The table below lists the shear modulus, mean nearest-neighbour distance and maximum zone-centre phonon frequency without LO shift of 7 crystals of space group C2/m, all calculated with SevenNet-0 in SevenNet 0.13.0.

| crystal | shear modulus (GPa) | mean nearest-neighbour distance (Å) | max. phonon at Γ, no LO shift (cm⁻¹) |
|---|---|---|---|
| HfTi2MoO8 | 76 | 2.00 | 714 |
| Mg5HgO6 | 57 | 2.13 | 583 |
| HfTi2WC4 | 108 | 2.18 | 662 |
| TaNb3C2N2 | 102 | 2.20 | 598 |
| LaYCo4P4 | 47 | 2.39 | 346 |
| Fe3Ni2 | 50 | 2.40 | 271 |
| GaInSb2 | 13 | 2.90 | 108 |

Sorting the table by maximum zone-centre phonon frequency without LO shift shows the shear modulus mostly rising with it, so crystals with a higher maximum zone-centre phonon frequency without LO shift usually have a higher shear modulus. One exception to this is HfTi2MoO8, which has a higher maximum zone-centre phonon frequency without LO shift than HfTi2WC4 (714 cm⁻¹ against 662 cm⁻¹), yet its shear modulus of 76 GPa is lower than the 108 GPa of HfTi2WC4. The shear modulus ranges from 13 GPa for GaInSb2 up to 108 GPa for HfTi2WC4.